The table below covers 10 crystals that contain oxygen. The effective electron mass and band gap in it were calculated with revPBE, using FLEUR MaX-R8.1. One thing to keep in mind: the structures were relaxed beforehand with a different method, PBE. The mean atomic mass column is just worked out from the formula of each crystal.

| crystal | structure | electron mass (mₑ) | mean atomic mass (u) | band gap (eV) |
|---|---|---|---|---|
| ScAlO3 | R-3c | 2.1 | 23.99 | 4.0 |
| LiNiBrO6 | P312 | 1.7 | 26.84 | 1.1 |
| BaSrTi2O6 | P4/mmm | 0.6 | 41.67 | 1.8 |
| MgZnRh4O8 | F-43m | 0.6 | 44.95 | 0.9 |
| Li2TaNbO6 | P4/m | 0.5 | 38.37 | 2.1 |
| ScGaO3 | R32 | 0.4 | 32.54 | 3.8 |
| LuYAl2O6 | P-3m1 | 0.4 | 41.38 | 3.6 |
| RbKSn2O3 | R-3m | 0.3 | 58.57 | 1.3 |
| GaInO3 | R-3 | 0.2 | 46.51 | 1.6 |
| BaSnO3 | cubic perovskite | 0.1 | 60.81 | 0.5 |

Now compare effective electron mass with mean atomic mass: crystals with a larger effective electron mass mostly have a lower mean atomic mass. If you compare BaSrTi2O6 with ScGaO3, it goes against the trend. BaSrTi2O6 has the larger effective electron mass (0.6 mₑ against 0.4 mₑ), and still its mean atomic mass (41.67 u) is higher than that of ScGaO3 (32.54 u). Among these crystals, ScAlO3 has the largest effective electron mass, 2.1 mₑ, while BaSnO3 has the smallest, 0.1 mₑ. Band gaps calculated with revPBE are usually smaller than measured ones.